### Computed maximum atomic spin moment and density of states near the Fermi level for point defects in crystals that contain iron

The table lists the maximum atomic spin moment and density of states near the Fermi level of 7 point defects in crystals that contain iron. All values were calculated with r2SCAN in the unnamed plane-wave code. The geometries used here had been relaxed with PBE first.

<table>
<tr><th>crystal</th><th>crystal structure</th><th>defect</th><th>max. spin moment of an atom (μB)</th><th>DOS within 0.4 eV of the Fermi level (states/eV per atom)</th></tr>
<tr><td>ScTaFeCo</td><td>P4mm</td><td>Co-on-Ta antisite, cell of 32 atoms</td><td>2.1</td><td>0.587</td></tr>
<tr><td>Mn3Fe3Si2</td><td>R3m</td><td>Al-doped, cell of 32 atoms</td><td>2.7</td><td>0.898</td></tr>
<tr><td>Fe5Co2</td><td>Fmmm</td><td>25% Zn</td><td>2.9</td><td>0.569</td></tr>
<tr><td>Fe4Co3Ni</td><td>I4/mmm</td><td>Ni vacancy, cell of 31 atoms</td><td>3.1</td><td>0.558</td></tr>
<tr><td>Fe2Ni2PdPt3</td><td>Cmmm</td><td>8.33% Au</td><td>3.5</td><td>0.636</td></tr>
<tr><td>FeRuBi2O6</td><td>R3</td><td>Pt-doped, cell of 40 atoms</td><td>3.7</td><td>0.300</td></tr>
<tr><td>MnIn2FeO6</td><td>P-6m2</td><td>12.5% Sn</td><td>3.7</td><td>0.131</td></tr>
</table>

The range of density of states near the Fermi level runs from 0.131 states/eV per atom for MnIn2FeO6 with 12.5% Sn up to 0.898 states/eV per atom for Al-doped Mn3Fe3Si2. On the whole, the density of states near the Fermi level drops as the maximum atomic spin moment rises, though not in every case. Fe2Ni2PdPt3 with 8.33% Au and Fe5Co2 with 25% Zn run the other way. The maximum atomic spin moment of Fe2Ni2PdPt3 with 8.33% Au, at 3.5 μB, is larger than the 2.9 μB of Fe5Co2 with 25% Zn, yet the density of states near the Fermi level of Fe2Ni2PdPt3 with 8.33% Au is higher, at 0.636 states/eV per atom against 0.569 states/eV per atom.